The following 9 point defects in crystals that contain bismuth are shown with outward shift of the neighbours, defect formation energy and maximum shift of a host atom. The calculations used MACE-MPA-0 and were run in MACE.

<table>
<tr><th>crystal</th><th>crystal structure</th><th>defect</th><th>mean outward shift of neighbours (Å)</th><th>defect formation energy (eV)</th><th>max. shift of a host atom (Å)</th></tr>
<tr><td>GaBi</td><td>zinc blende</td><td>Bi vacancy, cell of 31 atoms</td><td>-0.803</td><td>1.517</td><td>0.803</td></tr>
<tr><td>YbMg2Bi2</td><td>P-3m1</td><td>Bi vacancy, −1.2% biaxial strain in the (0001) plane, cell of 29 atoms</td><td>-0.144</td><td>2.313</td><td>0.348</td></tr>
<tr><td>CuBi</td><td>NiAs type</td><td>Cu-on-Bi antisite, cell of 32 atoms</td><td>-0.130</td><td>0.917</td><td>0.132</td></tr>
<tr><td>BiSbTe3</td><td>–</td><td>Bi-on-Te antisite (next to 2 Bi and 1 Sb), sheet, cell of 20 atoms</td><td>-0.029</td><td>0.693</td><td>0.117</td></tr>
<tr><td>BiSb3Te6</td><td>–</td><td>Te vacancy (site 5 of 6), sheet, cell of 19 atoms</td><td>-0.007</td><td>1.007</td><td>0.195</td></tr>
<tr><td>Li4CuAgBi2</td><td>R3m</td><td>Ag-on-Cu antisite, cell of 32 atoms</td><td>0.076</td><td>-0.288</td><td>0.100</td></tr>
<tr><td>Ba2TaBiO6</td><td>R-3</td><td>Bi vacancy, cell of 39 atoms</td><td>0.085</td><td>3.799</td><td>0.377</td></tr>
<tr><td>AgBiTeSe</td><td>R3m</td><td>Te-on-Ag antisite, cell of 28 atoms</td><td>0.099</td><td>0.843</td><td>0.155</td></tr>
<tr><td>Pt3Bi2S2</td><td>I2_13</td><td>Bi vacancy, cell of 27 atoms</td><td>0.273</td><td>1.243</td><td>0.290</td></tr>
</table>

The defect formation energy is highest for the Bi vacancy in Ba2TaBiO6 (3.799 eV) and lowest for the Ag-on-Cu antisite in Li4CuAgBi2 (-0.288 eV). Where the maximum shift of a host atom is larger, the defect formation energy is mostly higher as well. An exception is the Bi vacancy in GaBi. It has a larger maximum shift of a host atom than the Bi vacancy in YbMg2Bi2 (0.803 Å and 0.348 Å), yet a lower defect formation energy (1.517 eV and 2.313 eV).